## Crystals of three elements and their formation energy, band gap and volume per atom

The table below holds 8 crystals of three elements. Its columns give the formation energy, band gap and volume per atom. The values come from calculations with WC in GPAW. The mean atomic mass follows from the formula, not from the calculations. Band gaps calculated with WC are usually smaller than measured ones.

```
crystal   structure  formation energy (eV/atom)  band gap (eV)  mean atomic mass (u)  volume per atom (Å³)
CaIn2Te4        I-4                      −0.574            1.0                   111                 34.54
In2SbP         P3m1                      −0.089            0.0                    96                 29.69
MgZr2Ti      P4/mmm                      −0.003            0.0                    64                 20.87
Al2SbP       P4/mmm                      −0.034            0.0                    52                 19.80
BAsO4           I-4                      −1.696            4.4                    25                 11.65
HfZnO3          R-3                      −2.606            3.9                    58                 11.47
Nb2VC3        P-3m1                      −0.565            0.0                    45                 10.32
Si5CN8        F-43m                      −0.626            1.9                    19                  7.80
```

Crystals with a larger band gap mostly have a lower formation energy. This is a tendency, not a strict rule. Compare BAsO4 with HfZnO3. The band gap of BAsO4 is larger, 4.4 eV against 3.9 eV. But the formation energy of BAsO4 is higher, −1.696 eV/atom against −2.606 eV/atom.